I have now computed band gap, formation energy, lattice parameter c and mean nearest-neighbour distance for 8 crystals of space group R3 with rVV10, running VASP 6.6.1, and the results are collected in the following table.

| crystal | band gap (eV) | formation energy (eV/atom) | c (Å) | mean nearest-neighbour distance (Å) |
|---|---|---|---|---|
| Al2GaInO6 | 2.7 | -2.496 | 13.500 | 1.93 |
| Sc2GaInO6 | 2.8 | -2.763 | 14.372 | 2.05 |
| CuAgTcCl6 | 0.0 | -0.715 | 17.386 | 2.34 |
| AgAuTcCl6 | 0.0 | -0.610 | 17.091 | 2.41 |
| Zr3SeS5 | 0.7 | -1.628 | 17.735 | 2.60 |
| Ti3Te5Se | 0.0 | -0.708 | 19.679 | 2.70 |
| Hf3Te5Se | 0.0 | -0.840 | 20.204 | 2.82 |
| Sn3Te5Se | 0.0 | -0.146 | 17.137 | 3.01 |

I find the largest lattice parameter c for Hf3Te5Se, at 20.204 Å, and the smallest lattice parameter c for Al2GaInO6, at 13.500 Å. As far as I can see, the lattice parameter c tends to follow the mean nearest-neighbour distance: where the mean nearest-neighbour distance is larger, the lattice parameter c is usually larger too. The trend fails for Sn3Te5Se and Zr3SeS5. Sn3Te5Se leads in mean nearest-neighbour distance, 3.01 Å to 2.60 Å, and yet its lattice parameter c of 17.137 Å is smaller than the 17.735 Å of Zr3SeS5. Averaged over the 4 crystals that contain selenium, the lattice parameter c is 18.689 Å. For the rest it is 15.587 Å.